# Table of defect formation energy, outward shift of the neighbours and maximum shift of a host atom for point defects in crystals that contain molybdenum

The table lists 9 point defects in crystals that contain molybdenum with their defect formation energy, outward shift of the neighbours and maximum shift of a host atom. We calculate all values with MACE-MPA-0+D3(BJ) in MACE.

| crystal | crystal structure | defect | defect formation energy (eV) | mean outward shift of neighbours (Å) | max. shift of a host atom (Å) |
|---|---|---|---|---|---|
| Mo2Te2SeS | P3m1 | Te vacancy (site 2 of 2), cell of 23 atoms | 2.1 | −0.1 | 0.06 |
| WMo3S8 | Pmm2 | W-on-Mo antisite (site 3 of 3), cell of 24 atoms | 0.1 | 0.0 | 0.02 |
| WMoS4 | P-3m1 | Mo-on-W antisite, cell of 48 atoms | −0.1 | 0.0 | 0.03 |
| Mo2Se3S | P3m1 | Se vacancy (site 2 of 3), cell of 23 atoms | 2.8 | 0.0 | 0.05 |
| WMo3Se8 | Pmm2 | Se-on-Mo antisite (site 2 of 3), cell of 24 atoms | 4.0 | 0.1 | 0.16 |
| MoS2 | P6_3/mmc | S vacancy, +0.75% biaxial strain in the (0001) plane, cell of 23 atoms | 1.6 | 0.0 | 0.09 |
| WMoSe2S2 | Cm | Se vacancy (site 2 of 4), cell of 23 atoms | 2.9 | 0.0 | 0.06 |
| WMoSe4 | Pmma | Se-on-Mo antisite, cell of 24 atoms | 4.0 | 0.1 | 0.17 |
| Mo2TeSe2S | P3m1 | Te-on-S antisite, +1.6% biaxial strain in the (0001) plane, cell of 24 atoms | 0.9 | 0.1 | 0.10 |

The defect formation energy and the maximum shift of a host atom tend to rise together. A higher defect formation energy usually goes with a larger maximum shift of a host atom. The Te-on-S antisite in Mo2TeSe2S has a defect formation energy of 0.9 eV and a maximum shift of a host atom of 0.10 Å. The Se vacancy in Mo2Se3S has a higher defect formation energy, 2.8 eV. Its maximum shift of a host atom, 0.05 Å, is nonetheless smaller. This pair goes against the trend. The 6 crystals that contain selenium have a mean defect formation energy of 2.8 eV. The others have a mean of 0.5 eV.

We treat the defects as neutral. The energies refer to atoms exchanged with the pure elements.